**Computed Young's modulus and elastic constant C13 of selected crystals that contain oxygen**

For 7 crystals that contain oxygen, the Young's modulus and elastic constant C13 given here were calculated with MACE-MPA-0, using MACE 0.3.16. The mean atomic mass is included for reference. It is derived from the composition, not calculated.

```
crystal,Young's modulus (GPa),C13 (GPa),mean atomic mass (u)
YAl2Ga5O12 (R3),213.25,108,34.2
Y2ScGaO6 (R3),164.70,102,38.8
CaZnCd2O4 (P3m1),56.55,75,49.3
LiAlPb2O6 (P-31m),158.87,64,54.4
CaZnO2 (P-6m2),91.87,62,34.4
Rb2KTa2NbO9 (P3m1),93.74,36,53.9
NaPbO2 (P4/mmm),120.67,31,65.5
```

- For most pairs of crystals in the table, the one with the higher elastic constant C13 has the lower mean atomic mass.
- One departure from this pattern concerns CaZnCd2O4 and CaZnO2. The elastic constant C13 of CaZnCd2O4 is higher (75 GPa against 62 GPa), while its mean atomic mass is higher (49.3 u against 34.4 u).
- The elastic constant C13 ranges from 31 GPa for NaPbO2 to 108 GPa for YAl2Ga5O12.